The table lists the volume per atom and density of 8 crystals of three elements, as calculated with PBE in the unnamed code. The mean atomic mass is not a result of the calculations but follows from the chemical formula.

```
crystal    structure  mean atomic mass (u)  volume per atom (Å³)  density (g/cm³)
Al7BN8          P3m1                    19                 10.01             3.23
Zr2PdN4       I4/mmm                    49                 11.78             6.94
Y3AlN4         Pm-3m                    44                 13.65             5.32
InCuO         P4/mmm                    65                 17.79             6.05
Al2HCl          Pmmn                    23                 20.23             1.86
Li2Hf2O       P6/mmm                    77                 22.15             5.80
Si3Bi2Te2      P-3m1                   108                 30.12             5.97
Cd2TeSe5        Pmm2                    93                 36.24             4.28
```

As a rule, crystals whose mean atomic mass is higher also have a larger volume per atom. An exception is formed by Zr2PdN4 and Al2HCl: Zr2PdN4 has the higher mean atomic mass (49 u against 23 u), yet its volume per atom is smaller (11.78 Å³ against 20.23 Å³). For the 3 crystals that contain nitrogen, the mean volume per atom amounts to 11.81 Å³. For all others it is 25.31 Å³. PBE typically gives volumes slightly larger than measured, so that the densities obtained are slightly too low.